## Single layers that contain sulfur: density of states near the Fermi level and work function

For 9 single layers that contain sulfur, I calculated the density of states near the Fermi level and work function with PBE, using CP2K. The values are collected below. Before these calculations, the structures were relaxed with a different method, PBEsol.

| crystal | DOS within 0.2 eV of the Fermi level (states/eV per atom) | work function (eV) |
|---|---|---|
| Re2WS6 | 0.82 | 4.1 |
| ReMoS4 | 0.49 | 4.5 |
| Pt2WS6 | 0.62 | 4.9 |
| PtMoS4 | 0.73 | 5.1 |
| Nb3SnS8 | 0.48 | 5.6 |
| Ta2NiS4 | 0.53 | 5.7 |
| Ta2AgS4 | 0.32 | 5.7 |
| NaTa2S4 | 0.34 | 5.7 |
| LiTa2S4 | 0.34 | 5.8 |

The work function ranges from 4.1 eV for Re2WS6 to 5.8 eV for LiTa2S4. As a rule, though not without exceptions, a higher density of states near the Fermi level goes together with a smaller work function in this table. Compare PtMoS4 with ReMoS4. The density of states near the Fermi level is 0.73 states/eV per atom for PtMoS4 and 0.49 states/eV per atom for ReMoS4, so it is higher for PtMoS4, yet the work function of PtMoS4, 5.1 eV, is larger than the 4.5 eV of ReMoS4. The same departure from the tendency appears for Ta2NiS4 and Nb3SnS8. Although Ta2NiS4 has the higher density of states near the Fermi level of the two (0.53 states/eV per atom versus 0.48 states/eV per atom), its work function is larger: 5.7 eV against 5.6 eV. Of the crystals listed, 4 contain tantalum. Their mean work function is 5.7 eV, while the others have a mean of 4.8 eV.